### Films with (001) faces: calculated surface energy and work function

We calculated the surface energy and work function of 15 films with (001) faces with PBEsol in Quantum ESPRESSO. The results are collected in the table below.

| crystal | crystal structure | film | surface energy (J/m²) | work function (eV) |
|---|---|---|---|---|
| HfWO4(001) | P2_1 | 10.3 Å | 2.28 | 2.74 |
| TiSi(001) | Pnma | 7.4 Å | 2.71 | 4.12 |
| ZnAl2(001) | Immm | 8.5 Å | 1.06 | 3.87 |
| TiIrSi2(001) | P2_1/m | 12.0 Å | 2.10 | 4.96 |
| Ti2C(001) | Fd-3m | 6.4 Å | 2.17 | 3.89 |
| AuPd(001) | P2/m | 11.5 Å | 1.37 | 5.43 |
| ZrSb(001) | P2_13 | 11.2 Å | 1.29 | 4.02 |
| Li(001) | fcc | 6.5 Å | 0.51 | 3.20 |
| ZrNb(001) | P2_1/m | 22.6 Å | 1.82 | 3.46 |
| CoIrSiGe(001) | P2_1 | 9.4 Å | 2.23 | 4.99 |
| Ta2NbC3(001) | Immm | 14.2 Å | 3.71 | 4.22 |
| Pb3Se2S(001) | Immm | 6.4 Å | 0.58 | 4.46 |
| HfGa2(001) | I4_1/amd | 18.9 Å | 1.50 | 3.98 |
| IrSi(001) | P2_13 | 9.5 Å | 1.61 | 4.76 |
| VC(001) | rock salt | 10.3 Å | 1.54 | 4.34 |

The work function does not follow the surface energy in any clear way for these crystals. Among these crystals, the work function ranges from 2.74 eV for HfWO4(001) to 5.43 eV for AuPd(001).